Crystals of space group P4/mmm: calculated basal-plane phonon-limited resistivity at 300 K and elastic constant C11

Gathered in the table are 15 crystals of space group P4/mmm, together with their basal-plane phonon-limited resistivity at 300 K and elastic constant C11 as calculated with the unnamed code using PBEsol.

| crystal | basal-plane phonon-limited resistivity at 300 K (μΩ cm) | C11 (GPa) |
|---|---|---|
| Zr2TiTaN4 | 27.20 | 623.82 |
| HfTi3C4 | 18.94 | 499.98 |
| Ru2SiGe | 4.58 | 485.71 |
| AgIr2W | 13.11 | 460.85 |
| NiAgIr2 | 13.17 | 380.91 |
| Ti5Ru3 | 12.19 | 376.40 |
| Ta3Ru2W | 49.03 | 375.35 |
| KSrNb2O6 | 12.61 | 327.03 |
| Al5RhW2 | 55.39 | 242.91 |
| TiAlMo2 | 46.44 | 242.56 |
| Pd4SiGe | 8.28 | 222.49 |
| TiTaGe2 | 47.22 | 215.82 |
| NiCu2Ag | 3.29 | 209.79 |
| InAu2Pd | 11.20 | 181.82 |
| MgZr2Ti | 35.94 | 153.23 |

Across the table, the elastic constant C11 and the basal-plane phonon-limited resistivity at 300 K appear largely unrelated. The highest elastic constant C11 in the set belongs to Zr2TiTaN4 (623.82 GPa), and the lowest to MgZr2Ti (153.23 GPa). With almost matching elastic constants C11 of 376.40 GPa and 375.35 GPa, Ti5Ru3 and Ta3Ru2W nonetheless differ distinctly in basal-plane phonon-limited resistivity at 300 K (12.19 μΩ cm versus 49.03 μΩ cm).